The table covers 11 films that contain phosphorus. Its columns give the density of states near the Fermi level and work function, as calculated with r2SCAN+SOC in the unnamed plane-wave code. The crystal structures had been relaxed with PBEsol before these calculations.

<table>
<tr><th>crystal</th><th>crystal structure</th><th>film</th><th>DOS within 0.2 eV of the Fermi level (states/eV per atom)</th><th>work function (eV)</th></tr>
<tr><td>Pd3P(010)</td><td>–</td><td>7 Å, Pd at the surface</td><td>0.3</td><td>4.65</td></tr>
<tr><td>AuPd2P(010)</td><td>–</td><td>7 Å, Au at the surface</td><td>0.4</td><td>5.02</td></tr>
<tr><td>Ta2AsP(11-20)</td><td>P-6m2</td><td>8.3 Å</td><td>0.4</td><td>4.30</td></tr>
<tr><td>Ta10B3P5C2(11-20)</td><td>–</td><td>8 Å, C at the surface</td><td>0.5</td><td>4.17</td></tr>
<tr><td>TaNbAsP(010)</td><td>Imm2</td><td>10.2 Å</td><td>0.5</td><td>4.69</td></tr>
<tr><td>Ta2BP(11-20)</td><td>–</td><td>8 Å, B at the surface</td><td>0.5</td><td>4.41</td></tr>
<tr><td>YRu2P2(100)</td><td>I4/mmm</td><td>6.0 Å</td><td>0.5</td><td>4.17</td></tr>
<tr><td>Ta2Mo2AsP3(010)</td><td>Cm</td><td>8.3 Å</td><td>0.5</td><td>4.73</td></tr>
<tr><td>ThAg2SnP2O2(100)</td><td>–</td><td>8 Å, Sn at the surface</td><td>0.6</td><td>4.95</td></tr>
<tr><td>Ta10Al2B3P5(11-20)</td><td>–</td><td>8 Å, Al at the surface</td><td>0.6</td><td>4.74</td></tr>
<tr><td>Ta7P2C5(11-20)</td><td>–</td><td>11 Å, P at the surface</td><td>0.7</td><td>4.39</td></tr>
</table>

The work function does not follow the density of states near the Fermi level in any clear way here.